## Calculated lattice parameter c, volume per atom and lattice parameter b of crystals of space group Imm2 that contain tellurium

Below are the lattice parameter c, volume per atom and lattice parameter b of 11 crystals of space group Imm2 that contain tellurium. They were calculated, not measured. The method was rev-vdW-DF2, and the program was VASP.

| crystal | c (Å) | volume per atom (Å³) | b (Å) |
|---|---|---|---|
| ReMo3Te8 | 6.15 | 25.35 | 28.4032 |
| WMoTe3Se | 6.02 | 24.23 | 27.7773 |
| TaMo3Te8 | 6.19 | 25.54 | 27.6719 |
| Nb3WTe8 | 6.28 | 26.31 | 27.6670 |
| Re3WTe8 | 6.43 | 25.57 | 27.6404 |
| TiMo3Te8 | 6.22 | 25.46 | 27.5350 |
| MoTeSe | 5.90 | 23.00 | 27.3798 |
| Ti3WTe8 | 6.39 | 26.70 | 27.3685 |
| Re2Te3Se | 6.30 | 24.09 | 27.1655 |
| Pt3WTe8 | 6.60 | 26.16 | 25.3999 |
| Sn2Te3Se | 7.89 | 31.98 | 23.7247 |

The lattice parameter c ranges from 5.90 Å for MoTeSe to 7.89 Å for Sn2Te3Se. The table shows a tendency. A larger lattice parameter c usually comes with a larger volume per atom. An exception appears with Re2Te3Se and TaMo3Te8. With 6.30 Å, Re2Te3Se has the larger lattice parameter c, while TaMo3Te8 has 6.19 Å. The volume per atom of Re2Te3Se, 24.09 Å³, is smaller than the 25.54 Å³ of TaMo3Te8.